## Computed Debye temperatures for crystals that contain phosphorus

This table collects r2SCAN+rVV10 results for the Debye temperatures of 10 crystals that contain phosphorus. I performed the calculations with VASP. Note on the mass column: these values follow from the formulas and were not computed.

\begin{tabular}{lrr}
\hline
crystal & elastic Debye temperature (K) & mean atomic mass (u) \\
\hline
Al3AsP2 (P3m1) & 497.9 & 36.30 \\
Al3As2P (I-4m2) & 444.9 & 43.63 \\
RuP2 (Pnnm) & 672.1 & 54.34 \\
BP (wurtzite) & 1104.9 & 20.89 \\
BPO4 (I-4) & 724.2 & 17.63 \\
In4AsP3 (P-43m) & 286.4 & 78.39 \\
GaIn3P4 (P-43m) & 333.7 & 67.26 \\
Ga3AsP2 (P3m1) & 412.7 & 57.67 \\
Ga3As2P (I-4m2) & 377.0 & 65.00 \\
In3As2P (I-4m2) & 263.4 & 87.55 \\
\hline
\end{tabular}

BP shows the highest Debye temperature in the table, 1104.9 K, while In3As2P shows the lowest, 263.4 K. I observe a tendency for the mean atomic mass to decrease as the Debye temperature increases, with some exceptions. An exception: RuP2 has a higher Debye temperature than Al3AsP2 (672.1 K against 497.9 K), yet its mean atomic mass of 54.34 u is higher than the 36.30 u of Al3AsP2. Down the group, the Debye temperature drops at each step: Al3As2P 444.9 K, Ga3As2P 377.0 K, In3As2P 263.4 K.